Calculated mean nearest-neighbour distance, bulk modulus and elastic constant C44 of crystals that contain aluminium

We calculated the mean nearest-neighbour distance, bulk modulus and elastic constant C44 of 18 crystals that contain aluminium using PET-OMat-S as implemented in UPET, and the results are collected in the following table.

| crystal | structure | mean nearest-neighbour distance (Å) | bulk modulus (GPa) | C44 (GPa) |
|---|---|---|---|---|
| TiAl5WMo | P4/mmm | 2.722 | 135.4 | 75.9 |
| TiAlCu | I4mm | 2.613 | 122.7 | 99.9 |
| Al8Pt3Ru5 | Pm-3m | 2.583 | 196.5 | 112.4 |
| AlPtW6 | P-4m2 | 2.575 | 260.3 | 72.8 |
| Al4CuIr | P4/mmm | 2.556 | 115.1 | 44.8 |
| Al2CoPt | P4/mmm | 2.550 | 174.4 | 99.6 |
| Al4Co2RhRu | I4/mmm | 2.524 | 182.5 | 121.7 |
| Ta3AlNi8 | R3m | 2.500 | 212.2 | 74.9 |
| AlNiCu2 | F-43m | 2.495 | 150.2 | 106.9 |
| Al4NiPd | P4/mmm | 2.491 | 109.7 | 49.4 |
| Al3Ni4Cu | P4/mmm | 2.485 | 163.7 | 121.8 |
| Al4NiCu3 | R3 | 2.459 | 124.3 | 29.6 |
| Al5Fe3 | P4/mmm | 2.456 | 149.3 | 136.5 |
| AlInS3 | R3c | 2.447 | 79.6 | 29.0 |
| Al4As3P | I-42m | 2.429 | 70.8 | 52.8 |
| V6AlSiC4 | P-6m2 | 2.128 | 198.8 | 165.2 |
| AlBP2 | P3m1 | 2.094 | 101.2 | 68.8 |
| BaZrAl2O6 | P4/mmm | 2.017 | 184.1 | 131.6 |

Within this table, the bulk modulus and the mean nearest-neighbour distance show no clear relation to each other.